Density of states near the Fermi level and Fermi velocity for a set of crystals of three elements

Here are calculated values for 7 crystals of three elements, covering density of states near the Fermi level and Fermi velocity, obtained with revTPSS using VASP. Before these calculations, all structures had been relaxed with PBE. The mean atomic mass is included for reference and follows from the formula, not from any calculation.

\begin{tabular}{lrrrr}
\hline
crystal & structure & mean atomic mass (u) & DOS within 0.2 eV of the Fermi level (states/eV per atom) & mean Fermi velocity (×10⁵ m/s) \\
\hline
LiAgSn2 & P-3m1 & 88.06 & 0.4 & 9.5 \\
GaCuO2 & P4/mmm & 41.32 & 0.5 & 4.1 \\
GeSnPb2 & P3m1 & 151.44 & 0.6 & 7.5 \\
TiAlMo & P3m1 & 56.93 & 0.7 & 3.2 \\
Co2NiAg & P4mm & 71.11 & 0.9 & 3.1 \\
V2GeSn & P3m1 & 73.31 & 1.1 & 3.1 \\
TiAlCo & P3m1 & 44.59 & 1.1 & 1.4 \\
\hline
\end{tabular}

LiAgSn2 has the highest Fermi velocity in the table at 9.5 ×10⁵ m/s, while TiAlCo has the lowest at 1.4 ×10⁵ m/s. On the whole, a higher Fermi velocity goes along with a lower density of states near the Fermi level in this set. The trend breaks for GeSnPb2 relative to GaCuO2, where a higher Fermi velocity (7.5 ×10⁵ m/s rather than 4.1 ×10⁵ m/s) comes with a density of states near the Fermi level that is higher, namely 0.6 states/eV per atom rather than 0.5 states/eV per atom. For the 3 crystals that contain tin, the mean Fermi velocity is 6.7 ×10⁵ m/s. The rest of the table averages 3.0 ×10⁵ m/s.